## A table of net spin moment per atom and density of states near the Fermi level for crystals of space group P-62m

Below are 9 crystals of space group P-62m with their net spin moment per atom and density of states near the Fermi level, calculated with LDA using CP2K 2026.2. All structures had been relaxed with PBEsol before these calculations. Mean atomic masses were taken from the formulas rather than calculated.

| crystal | mean atomic mass (u) | net moment per atom (μB) | DOS within 0.2 eV of the Fermi level (states/eV per atom) |
|---|---|---|---|
| GaFe6Ge2 | 61.12 | 1.42 | 0.824 |
| Fe6Ge2B | 54.57 | 1.42 | 0.479 |
| V3P2Se3 | 56.46 | 0.26 | 0.853 |
| AlFe6Ge2 | 56.37 | 1.40 | 0.790 |
| Fe6Ge2C | 54.70 | 1.36 | 0.702 |
| TiTlNi | 103.65 | 0.05 | 0.861 |
| Ti3Co3SiGe2 | 54.86 | 0.00 | 0.866 |
| V3Sb2Se3 | 79.16 | 0.45 | 0.798 |
| MnNiP | 48.20 | 0.77 | 0.627 |

- Where the net spin moment per atom is larger, the density of states near the Fermi level is usually lower.
- GaFe6Ge2 and MnNiP are an exception. GaFe6Ge2 has a larger net spin moment per atom than MnNiP (1.42 μB and 0.77 μB), but a higher density of states near the Fermi level (0.824 states/eV per atom and 0.627 states/eV per atom).
- In the table, 4 crystals contain iron. Their mean net spin moment per atom is 1.40 μB, compared with 0.31 μB for the rest.